These 14 films that contain oxygen are listed with their band gap, ionisation energy and surface energy, which we calculated with PBE in GPAW.

```
crystal,crystal structure,film,band gap (eV),ionisation energy (eV),surface energy (J/m²)
SiGeO4(110),I4_1md,4.4 Å,3.07,8.650,0.775
HfGeO4(100),Cmmm,13.1 Å,1.02,7.868,0.822
GeSnO4(010),P2_12_12,5.1 Å,0.86,7.400,1.052
ZrTiO4(110),Pmc2_1,3.6 Å,3.68,7.372,0.352
HfO2(001),P2_1/c,5.2 Å,4.31,7.076,1.210
ZrO2(110),I4_1/amd,5.7 Å,3.89,6.696,1.290
Ta2O5(110),Cmmm,7.4 Å,2.77,6.684,0.545
ScInO3(0001),R-3,14.5 Å,2.79,6.070,1.055
CaZrO3(100),Pnma,8.7 Å,3.70,6.006,1.163
Mg2SO(110),P4/mmm,14.6 Å,3.05,5.924,0.112
MgO(100),P4_2/mnm,5.6 Å,3.84,5.734,0.773
AlIn2Cu3O6(100),C2/m,21.4 Å,0.16,5.666,1.600
LuNbO4(001),P2_1,16.0 Å,2.53,3.846,1.703
CsNa2BO3(100),Pmmn,5.9 Å,1.63,2.745,0.365
```

Sorting by ionisation energy does not put the band gap in any recognisable order. The highest ionisation energy belongs to SiGeO4(110), at 8.650 eV, and the lowest ionisation energy to CsNa2BO3(100), at 2.745 eV.